# Crystals of four elements: band gaps

This log entry collects the band gaps of 10 crystals of four elements, calculated at the HSEsol level in the unnamed plane-wave code. No relaxation was part of these runs. The structures had already been relaxed with LDA. The mean atomic mass follows from the formula alone and is not an output of the runs.

<table>
<tr><th>crystal</th><th>structure</th><th>band gap (eV)</th><th>mean atomic mass (u)</th></tr>
<tr><td>Ga2BSbP2</td><td>P1</td><td>0.9</td><td>55.7</td></tr>
<tr><td>RbVNiO6</td><td>Imma</td><td>0.0</td><td>32.3</td></tr>
<tr><td>SrEuCuO4</td><td>I4mm</td><td>0.0</td><td>52.4</td></tr>
<tr><td>Li2TaNbO6</td><td>C2</td><td>5.2</td><td>38.4</td></tr>
<tr><td>SrGdCuO4</td><td>I4mm</td><td>0.0</td><td>53.2</td></tr>
<tr><td>HfTl4SnF12</td><td>P-3m1</td><td>5.3</td><td>74.6</td></tr>
<tr><td>RbVMnO6</td><td>Imma</td><td>0.0</td><td>31.9</td></tr>
<tr><td>TiTl4SnF12</td><td>P-3m1</td><td>4.8</td><td>67.3</td></tr>
<tr><td>RbVFeO6</td><td>Imma</td><td>0.0</td><td>32.0</td></tr>
<tr><td>Cs2ZrI5Br</td><td>I4mm</td><td>2.4</td><td>119.0</td></tr>
</table>

On the whole, band gap and mean atomic mass rise together. Where the band gap is larger, the mean atomic mass is mostly higher too. Not every pair follows the tendency. The band gap of Li2TaNbO6 is larger than that of Ga2BSbP2 (5.2 eV versus 0.9 eV), while its mean atomic mass of 38.4 u is lower than the 55.7 u of Ga2BSbP2.